# Crystals of space group P4mm: computed mean nearest-neighbour distance and density

optB86b-vdW calculations with VASP were performed for 7 crystals of space group P4mm, and the resulting mean nearest-neighbour distance and density are given in the table.

\begin{tabular}{lrr}
\hline
crystal & mean nearest-neighbour distance (Å) & density (g/cm³) \\
\hline
Mn3GaCo3Si & 2.409 & 8.115 \\
Mn3GaCo3Ge & 2.450 & 8.609 \\
Mn3GaCo3Sn & 2.479 & 8.763 \\
Mn3GaCo3Pb & 2.512 & 9.649 \\
Cu2AgPt & 2.566 & 12.801 \\
Hf2Ge2PI & 2.741 & 9.152 \\
Hf2Sn2PI & 2.868 & 9.302 \\
\hline
\end{tabular}

- A larger mean nearest-neighbour distance is generally accompanied by a higher density, although the trend is not strict.
- An exception is provided by Hf2Ge2PI and Mn3GaCo3Pb: Hf2Ge2PI has the larger mean nearest-neighbour distance (2.741 Å against 2.512 Å), yet its density is lower (9.152 g/cm³ against 9.649 g/cm³).
- Hf2Sn2PI and Cu2AgPt do not follow the tendency either. With 2.868 Å against 2.566 Å, the mean nearest-neighbour distance of Hf2Sn2PI is larger, but its density is lower (9.302 g/cm³ against 12.801 g/cm³).
- The highest density is found for Cu2AgPt (12.801 g/cm³), the lowest for Mn3GaCo3Si (8.115 g/cm³).
- When the crystals are divided according to whether they contain gallium, mean densities of 8.784 g/cm³ (for the 4 that do) and 10.418 g/cm³ (for the others) are obtained.